The following table holds net spin moments per atom of 7 crystals of space group P-4m2, as computed with HSE06 in the unnamed code. The structures come from an earlier relaxation with PBEsol, a different method from the one used here. Mean atomic mass needs no calculation. The formula fixes it.

| crystal | net moment per atom (μB) | mean atomic mass (u) |
|---|---|---|
| TiNbO4 | 0.17 | 34.13 |
| TiTaO4 | 0.17 | 48.80 |
| Hf3VO8 | 0.08 | 59.53 |
| MnTlCuN2 | 0.55 | 70.18 |
| MnZnTe2 | 0.00 | 93.88 |
| ZnCoTe2 | 0.00 | 94.88 |
| Gd2I2NCl | 2.33 | 102.96 |

In this table the mean atomic mass and the net spin moment per atom show no clear relation.